We calculate the mean nearest-neighbour distance, maximum zone-centre phonon frequency without LO shift and longitudinal speed of sound of 12 crystals of space group R3m with PET-OMAD-S in UPET and collect the values in the table below. The mean atomic mass is not a result of the calculations but follows from the formula.

```json
[
  {"crystal": "MgPb4TeSe4", "mean atomic mass (u)": 130, "mean nearest-neighbour distance (Å)": 2.969, "max. phonon at Γ, no LO shift (cm⁻¹)": 221.91, "longitudinal speed of sound (km/s)": 3.16},
  {"crystal": "Zn3Be2TeS4", "mean atomic mass (u)": 47, "mean nearest-neighbour distance (Å)": 2.254, "max. phonon at Γ, no LO shift (cm⁻¹)": 612.48, "longitudinal speed of sound (km/s)": 5.46},
  {"crystal": "Si7Sn", "mean atomic mass (u)": 39, "mean nearest-neighbour distance (Å)": 2.374, "max. phonon at Γ, no LO shift (cm⁻¹)": 484.75, "longitudinal speed of sound (km/s)": 6.58},
  {"crystal": "TaNb2V2N5", "mean atomic mass (u)": 54, "mean nearest-neighbour distance (Å)": 2.113, "max. phonon at Γ, no LO shift (cm⁻¹)": 614.11, "longitudinal speed of sound (km/s)": 7.05},
  {"crystal": "Ga7Sb4As3", "mean atomic mass (u)": 86, "mean nearest-neighbour distance (Å)": 2.523, "max. phonon at Γ, no LO shift (cm⁻¹)": 248.31, "longitudinal speed of sound (km/s)": 4.14},
  {"crystal": "MoSiC2", "mean atomic mass (u)": 37, "mean nearest-neighbour distance (Å)": 1.921, "max. phonon at Γ, no LO shift (cm⁻¹)": 779.31, "longitudinal speed of sound (km/s)": 7.78},
  {"crystal": "Si7Ge3", "mean atomic mass (u)": 41, "mean nearest-neighbour distance (Å)": 2.368, "max. phonon at Γ, no LO shift (cm⁻¹)": 490.61, "longitudinal speed of sound (km/s)": 6.57},
  {"crystal": "HfTi3CN3", "mean atomic mass (u)": 47, "mean nearest-neighbour distance (Å)": 2.139, "max. phonon at Γ, no LO shift (cm⁻¹)": 670.63, "longitudinal speed of sound (km/s)": 7.76},
  {"crystal": "TiTaVC2", "mean atomic mass (u)": 61, "mean nearest-neighbour distance (Å)": 2.100, "max. phonon at Γ, no LO shift (cm⁻¹)": 670.11, "longitudinal speed of sound (km/s)": 6.39},
  {"crystal": "MgCd3SeS3", "mean atomic mass (u)": 67, "mean nearest-neighbour distance (Å)": 2.494, "max. phonon at Γ, no LO shift (cm⁻¹)": 326.68, "longitudinal speed of sound (km/s)": 4.18},
  {"crystal": "BeHgS2", "mean atomic mass (u)": 68, "mean nearest-neighbour distance (Å)": 2.189, "max. phonon at Γ, no LO shift (cm⁻¹)": 592.48, "longitudinal speed of sound (km/s)": 4.29},
  {"crystal": "Al2Ga5As4P3", "mean atomic mass (u)": 57, "mean nearest-neighbour distance (Å)": 2.395, "max. phonon at Γ, no LO shift (cm⁻¹)": 429.97, "longitudinal speed of sound (km/s)": 5.33}
]
```

The table shows a tendency for the longitudinal speed of sound to decrease as the mean atomic mass increases. Compare TaNb2V2N5 with Si7Ge3: TaNb2V2N5 has the higher mean atomic mass (54 u versus 41 u) but the higher longitudinal speed of sound (7.05 km/s versus 6.57 km/s). HfTi3CN3 and Si7Sn form one more exception. HfTi3CN3 has the higher mean atomic mass, 47 u against 39 u, but the longitudinal speed of sound of HfTi3CN3, at 7.76 km/s, is higher than the 6.58 km/s we find for Si7Sn. Of the crystals, 3 contain carbon. Their mean longitudinal speed of sound is 7.31 km/s, compared with 5.20 km/s for the rest. MoSiC2 has the highest longitudinal speed of sound in the table, 7.78 km/s, and MgPb4TeSe4 the lowest, 3.16 km/s. Calculations of this kind do not show whether all of these crystals can be made, and some of them exist only on paper.